**Gallium-doped crystals that contain oxygen, substitution energy, change in volume per atom and distance to the site's neighbours**

I calculated the substitution energy, change in volume per atom and distance to the site's neighbours of 7 gallium-doped crystals that contain oxygen with PBE, using the unnamed plane-wave code, and collected the results in the table below.

```
crystal,crystal structure,defect,substitution energy (eV),change in volume (%),mean distance to neighbours (Å)
YScSi2O7,C2,"Ga-doped, cell of 33 atoms",5.5,2.290,1.84
Mg3Zn5O8,Cm,"Ga-doped, cell of 32 atoms",0.0,0.868,1.91
Si3GeO8,P2/m,"Ga-doped, cell of 48 atoms",4.0,1.759,1.95
MgBe3O4,I-42m,"Ga-doped, cell of 64 atoms",4.4,0.832,2.00
Ba2SrTi3O9,P4mm,"Ga-doped, cell of 30 atoms",5.8,-0.319,2.01
TiNiO3,R-3,"Ga-doped, cell of 40 atoms",-1.8,0.252,2.03
Al3In2CuO8,Cm,"Ga-doped, cell of 28 atoms",-0.7,-2.700,2.06
```

Of all the crystals here, Ga-doped Al3In2CuO8 has the largest distance to the site's neighbours (2.06 Å) and Ga-doped YScSi2O7 the smallest distance to the site's neighbours (1.84 Å). I see a tendency for crystals with a larger distance to the site's neighbours to have a smaller change in volume per atom, with some exceptions. Ga-doped Si3GeO8 has a larger distance to the site's neighbours than Ga-doped Mg3Zn5O8 (1.95 Å against 1.91 Å), yet its change in volume per atom is larger (1.759 % against 0.868 %).

For the defects, the charge is zero and the reference for exchanged atoms is the pure elements.